## Surface energy and mean nearest-neighbour distance of films with (0001) faces that contain silicon

Below you find the surface energy and mean nearest-neighbour distance of 9 films with (0001) faces that contain silicon. None of these values were measured. They were calculated with PET-MAD-S 1.6 in UPET 0.3.1.

```
crystal         crystal structure   film  surface energy (J/m²)  mean nearest-neighbour distance (Å)
NbSi2(0001)                P6_222  6.6 Å                    2.3                                 2.55
MoSi2(0001)                P6_222  4.4 Å                    2.0                                 2.50
VSi2(0001)                 P6_222  8.4 Å                    2.3                                 2.46
Si3As3N(0001)              P6_3/m  5.7 Å                    0.4                                 2.06
SiO2(0001)                 P3_221  9.1 Å                    2.5                                 1.58
Pt2Si3(0001)             P6_3/mmc  6.1 Å                    1.2                                 2.41
ZnIr2Si2(0001)              P-3m1  5.5 Å                    1.4                                 2.43
AlMoSi(0001)               P3_212  6.6 Å                    2.3                                 2.56
TaSiGe(0001)               P3_212  8.9 Å                    2.0                                 2.59
```

Sorting the crystals by surface energy does not sort them by mean nearest-neighbour distance. No clear link between the two appears here. Which crystal has the highest surface energy? The answer is SiO2(0001), with 2.5 J/m². The lowest surface energy is found for Si3As3N(0001), with 0.4 J/m².